### Calculated distance to the site's neighbours and change in volume per atom of point defects in crystals that contain cobalt

For 15 point defects in crystals that contain cobalt, the distance to the site's neighbours and change in volume per atom were calculated in UPET 0.3.1 with PET-OMat-S. The results are tabulated here.

| crystal | crystal structure | defect | mean distance to neighbours (Å) | change in volume (%) |
|---|---|---|---|---|
| Zr2Co6Cu6P7 | Pm | 14.3% C | 2.27 | -2.29 |
| CoCuSn4 | P4/mmm | Mn-doped, cell of 24 atoms | 2.72 | -1.36 |
| Al3Co2 | C2/m | 8.33% Fe | 2.60 | 0.01 |
| Ti2Co3Rh3 | P-4m2 | 8.33% Ni | 2.61 | 0.04 |
| Al3FeCo4 | Im-3m | Cr-doped, cell of 32 atoms | 2.47 | 0.09 |
| CoS | NiAs type | Ni-doped, cell of 36 atoms | 2.41 | 0.31 |
| Co3Ni2Cu | P-3m1 | 16.7% Fe | 2.50 | 0.62 |
| TaCo2 | cubic Laves | Sc-doped, cell of 24 atoms | 2.84 | 0.64 |
| Na3CoO3 | I-43m | Zn-doped, cell of 28 atoms | 1.91 | 1.19 |
| TaNbCo4 | F-43m | Zn-doped, cell of 24 atoms | 2.42 | 1.21 |
| FeCo | CsCl type | 6.25% Sc | 2.56 | 2.10 |
| Co2B | I4/mcm | 12.5% P | 2.21 | 2.99 |
| Zn2Co3 | P3m1 | 16.7% Al | 2.63 | 4.02 |
| FeCo4Ni3 | P3m1 | 25% Ga | 2.54 | 4.28 |
| FeCo7 | P4/mmm | 7.14% Au | 2.58 | 4.30 |

Of all entries, Sc-doped TaCo2 shows the largest distance to the site's neighbours (2.84 Å) and Zn-doped Na3CoO3 the smallest distance to the site's neighbours (1.91 Å). Sorting by the change in volume per atom gives no recognizable order in the distance to the site's neighbours.